The distance to the site's neighbours and substitution energy of point defects in crystals that contain aluminium

This table brings together 13 point defects in crystals that contain aluminium and their distance to the site's neighbours and substitution energy. The numbers come from PBE calculations run in Quantum ESPRESSO.

```
crystal    crystal structure                                                             defect  mean distance to neighbours (Å)  substitution energy (eV)
HfTaAlC                P-3m1                                         In-doped, cell of 32 atoms                             3.09                       0.4
VAl3O6                    R3                                         Ti-doped, cell of 40 atoms                             2.00                      -1.6
AlGaIn2O6                 R3                                         Pb-doped, cell of 40 atoms                             2.31                       6.4
AlGaIn2N4                I-4                                         Si-doped, cell of 32 atoms                             1.80                      -1.0
NbAlO4                  Cmmm  Mo-doped, +2% biaxial strain in the (001) plane, cell of 24 atoms                             1.99                       2.6
AlInCdO4                 R3m                                         Ga-doped, cell of 28 atoms                             1.98                       2.6
AlN                 P6_3/mmc                                         Ge-doped, cell of 32 atoms                             2.07                       5.0
YScAlN3                 P3m1                                          S-doped, cell of 24 atoms                             2.42                       0.9
AlInP2                   R3m                                         Ge-doped, cell of 28 atoms                             2.43                       1.0
VAl3                  I4/mmm                                         Si-doped, cell of 36 atoms                             2.74                       0.2
Al3InO6                   R3                                         Zr-doped, cell of 40 atoms                             2.11                       1.0
ZnAl6                   R-3m                                         Ga-doped, cell of 28 atoms                             2.85                       0.1
Zr2AlN              P6_3/mmc                                          C-doped, cell of 32 atoms                             2.28                       1.4
```

Sorting by substitution energy leaves the distance to the site's neighbours scattered without a clear pattern. Of all the crystals in the table, In-doped HfTaAlC has the largest distance to the site's neighbours at 3.09 Å, while Si-doped AlGaIn2N4 has the smallest distance to the site's neighbours at 1.80 Å. On average, the distance to the site's neighbours is 2.08 Å for the 5 crystals that contain oxygen and 2.46 Å for the rest.